The table lists the maximum atomic spin moment, density of states near the Fermi level and work function of 8 films that contain nickel, calculated with BLYP in SIESTA. The atomic positions and cell shapes come from an earlier relaxation with PBEsol.

| crystal | crystal structure | film | max. spin moment of an atom (μB) | DOS within 0.2 eV of the Fermi level (states/eV per atom) | work function (eV) |
|---|---|---|---|---|---|
| FeCoNi(100) | I4mm | 6.1 Å | 2.95 | 0.99 | 3.753 |
| NiCu(11-20) | R-3m | 7.4 Å | 0.55 | 0.99 | 3.978 |
| FeNiPd(010) | Imm2 | 5.3 Å | 3.14 | 1.16 | 4.007 |
| FeCo2NiB2(110) | Fmm2 | 5.4 Å | 2.70 | 0.79 | 4.129 |
| NiMoSi(110) | half-Heusler | 9.8 Å | 0.72 | 1.22 | 4.140 |
| NiCu2Pt(010) | Cm | 5.3 Å | 0.65 | 1.00 | 4.153 |
| FeNi2Pt(110) | Imma | 8.5 Å | 3.08 | 0.82 | 4.715 |
| CoNiPt2(110) | Pmmm | 6.4 Å | 1.95 | 1.32 | 4.736 |

The maximum atomic spin moment does not follow the density of states near the Fermi level in any consistent way here. Although FeCoNi(100) and NiCu2Pt(010) nearly agree in density of states near the Fermi level, at 0.99 states/eV per atom and 1.00 states/eV per atom, their values of maximum atomic spin moment are distinct: 2.95 μB and 0.65 μB. The 4 crystals that contain iron have a mean maximum atomic spin moment of 2.97 μB, the remaining ones 0.97 μB.